In this section we look at 10 films that contain potassium, whose surface energy, band gap, ionisation energy and mean nearest-neighbour distance were calculated with PBEsol in the unnamed plane-wave code and are given in the table below.

\begin{tabular}{lrrrrrr}
\hline
crystal & crystal structure & film & surface energy (J/m²) & band gap (eV) & ionisation energy (eV) & mean nearest-neighbour distance (Å) \\
\hline
KF(110) & rock salt & 20.6 Å & 0.42 & 4.828 & 5.641 & 2.61 \\
KBrO3(11-20) & R3m & 11.8 Å & 0.16 & 4.014 & 6.531 & 1.89 \\
KLaTiO4(100) & P4/nmm & 7.6 Å & 0.84 & 2.967 & 4.612 & 2.09 \\
KLaTi2O6(100) & I-42m & 8.2 Å & 1.00 & 2.339 & 6.140 & 1.99 \\
K2O(110) & antifluorite & 9.0 Å & 0.34 & 1.166 & 2.474 & 2.63 \\
K2ZnCdBi2(11-20) & P-6m2 & 4.8 Å & 0.38 & 1.017 & 3.623 & 2.88 \\
KBiS2(11-20) & R-3m & 6.1 Å & 0.58 & 0.832 & 4.258 & 2.84 \\
K4ZnP2(11-20) & R-3m & 13.9 Å & 0.33 & 0.537 & 2.818 & 2.76 \\
K5Ba2Sb3(100) & I4/mmm & 11.6 Å & 0.32 & 0.309 & 2.547 & 3.47 \\
K4IrO4(100) & I4/m & 11.7 Å & 0.54 & 0.151 & 1.551 & 2.23 \\
\hline
\end{tabular}

- The table suggests that the band gap generally follows the ionisation energy: crystals whose ionisation energy is higher mostly have a band gap that is larger too.
- The tendency does not hold for KBiS2(11-20) and K2O(110). With a higher ionisation energy (4.258 eV against 2.474 eV), KBiS2(11-20) still has a smaller band gap (0.832 eV against 1.166 eV).
- The band gap ranges from 0.151 eV for K4IrO4(100) up to 4.828 eV for KF(110).